**Crystals that contain tellurium and their calculated Young's modulus and elastic constant C12**

Listed below are the Young's modulus and elastic constant C12 of 13 crystals that contain tellurium. The values were calculated with LAMMPS at the Stillinger-Weber level. The mean atomic mass is not a calculated result but follows directly from the chemical formula.

| crystal | structure | mean atomic mass (u) | Young's modulus (GPa) | C12 (GPa) |
|---|---|---|---|---|
| Hg5Te4Se | I-4m2 | 159.23 | 40.5 | 29 |
| Cd4HgTe5 | R3m | 128.82 | 49.0 | 30 |
| HgCdTe2 | R3m | 142.05 | 45.2 | 31 |
| Cd4Te2SeS | P-42m | 101.98 | 64.9 | 32 |
| Cd4Hg2Te3Se3 | P3m1 | 122.54 | 55.6 | 34 |
| ZnCd3Te4 | P-43m | 114.13 | 53.5 | 35 |
| Zn5HgTe6 | P3m1 | 107.76 | 50.3 | 38 |
| Zn3HgTe4 | P3m1 | 113.39 | 49.4 | 38 |
| ZnHg3Te2S2 | P3m1 | 123.31 | 50.1 | 43 |
| Zn2HgTeSe2 | P3m1 | 102.82 | 62.1 | 50 |
| Zn4Hg4TeSe3S4 | P3m1 | 97.29 | 73.6 | 53 |
| Zn4TeSeS2 | R3m | 66.53 | 96.4 | 83 |
| Zn6TeS5 | P3m1 | 56.68 | 91.3 | 92 |

Among the crystals listed, Zn6TeS5 exhibits the highest elastic constant C12, at 92 GPa, while Hg5Te4Se exhibits the lowest, at 29 GPa. Crystals with a higher elastic constant C12 tend to show a lower mean atomic mass.

This tendency is not followed by ZnHg3Te2S2 and Cd4Te2SeS. Although the elastic constant C12 of ZnHg3Te2S2 is higher (43 GPa against 32 GPa), its mean atomic mass of 123.31 u is higher than the 101.98 u of Cd4Te2SeS. For the 5 crystals that contain sulfur, the elastic constant C12 averages 61 GPa, against 36 GPa for all other entries.